For 16 crystals of space group R3m that contain nitrogen, the density, density of states near the Fermi level and volume per atom given in the table were obtained from PBEsol calculations performed with VASP 6.6.1. The mean atomic mass requires no calculation, as it is fixed by the chemical formula. These calculations do not establish that all of the crystals can be made. Some of them exist only on paper.

| crystal | mean atomic mass (u) | density (g/cm³) | DOS within 0.2 eV of the Fermi level (states/eV per atom) | volume per atom (Å³) |
|---|---|---|---|---|
| TaMoCN | 75.7 | 11.8 | 0.35 | 10.64 |
| Co3Sn2IN | 79.3 | 8.5 | 0.58 | 15.50 |
| HfNbCN | 74.4 | 11.0 | 0.32 | 11.25 |
| Hf4CrCN4 | 83.4 | 12.7 | 0.25 | 10.91 |
| ZrHf2N2 | 95.2 | 11.5 | 0.44 | 13.76 |
| InB4N5 | 22.8 | 5.0 | 0.20 | 7.52 |
| Ga5AsN4 | 48.0 | 6.0 | 0.18 | 13.22 |
| NbVCN | 42.5 | 7.2 | 0.42 | 9.78 |
| VMo2Si2N5 | 36.9 | 7.0 | 0.44 | 8.75 |
| Hf2Nb2CrN5 | 66.5 | 10.6 | 0.33 | 10.41 |
| InBSbN | 65.3 | 6.3 | 0.13 | 17.14 |
| GaIn4As3N2 | 78.2 | 5.9 | 0.12 | 21.83 |
| Zr2VMo2N5 | 49.5 | 7.9 | 0.55 | 10.42 |
| HfSiCN | 58.1 | 9.7 | 0.25 | 9.92 |
| TiTaCN | 63.7 | 10.3 | 0.33 | 10.23 |
| AlCuIN | 57.9 | 5.4 | 0.36 | 17.93 |

The highest density in the table is found for Hf4CrCN4, at 12.7 g/cm³, and the lowest for InB4N5, at 5.0 g/cm³. Across the table, the density generally follows the mean atomic mass: where the mean atomic mass is higher, the density is usually higher too. For GaIn4As3N2 and HfSiCN the tendency does not hold. With 78.2 u, the mean atomic mass of GaIn4As3N2 is higher than the 58.1 u of HfSiCN, yet its density, 5.9 g/cm³, is lower than 9.7 g/cm³. Although its atoms are heavier, GaIn4As3N2 is the less dense of the two because they take up more room, with a volume per atom of 21.83 Å³ against 9.92 Å³ for HfSiCN. An additional exception appears for AlCuIN and VMo2Si2N5, where the higher mean atomic mass belongs to AlCuIN (57.9 u, as opposed to 36.9 u) even though the density of AlCuIN is lower (5.4 g/cm³ compared with 7.0 g/cm³). The lower density of AlCuIN compared with VMo2Si2N5, despite its heavier atoms, follows from its larger volume per atom, which is 17.93 Å³ for AlCuIN and 8.75 Å³ for VMo2Si2N5.